Defect formation energy and outward shift of the neighbours for a set of point defects in crystals that contain titanium

For 10 point defects in crystals that contain titanium, the defect formation energy and outward shift of the neighbours were calculated in UPET at the PET-MAD-S 1.6 level and are listed below.

```
crystal     crystal structure                                                                                              defect  defect formation energy (eV)  mean outward shift of neighbours (Å)
Hf4TiC5                  R-3m                                                                        Ti vacancy, cell of 39 atoms                          9.46                                  0.08
ZrTi3N4                 Pm-3m                                                          N vacancy (next to 6 Ti), cell of 31 atoms                          2.62                                  0.07
Zr2HfTi2N5                 Cm                                                          Ti vacancy (site 1 of 2), cell of 29 atoms                          2.57                                  0.12
Hf2TiCN2                 Imm2                                                                 Hf-on-Ti antisite, cell of 30 atoms                          0.01                                  0.03
TiSiC2                    R3m  Si-on-C antisite (next to 1 Si and 3 Ti), −1% biaxial strain in the (0001) plane, cell of 64 atoms                          4.40                                  0.32
TiFe                CsCl type                                                                        Fe vacancy, cell of 31 atoms                          0.76                                 -0.05
Zr2Ti3N5                 R-3m                                                          Ti vacancy (site 1 of 2), cell of 39 atoms                          3.54                                  0.09
Ti5AlSb2               I4/mcm                                                                 Ti-on-Al antisite, cell of 32 atoms                          1.75                                 -0.01
TiSi                     Pnma                                                                        Ti vacancy, cell of 31 atoms                          1.54                                 -0.09
Ti3InN4                 Pm-3m                                                 N vacancy (next to 2 In and 4 Ti), cell of 31 atoms                          1.44                                 -0.04
```

Outward shift of the neighbours and defect formation energy tend to rise together here, with some exceptions. Against the tendency, the Hf-on-Ti antisite in Hf2TiCN2 shows a larger outward shift of the neighbours than the Ti vacancy in TiSi (0.03 Å vs. -0.09 Å), while its defect formation energy is lower (0.01 eV vs. 1.54 eV). Splitting the table, the 3 crystals that contain carbon average 0.14 Å in outward shift of the neighbours, while the remaining ones average 0.01 Å.

Each defect is neutral, and its energy is given for atoms exchanged with the pure elements.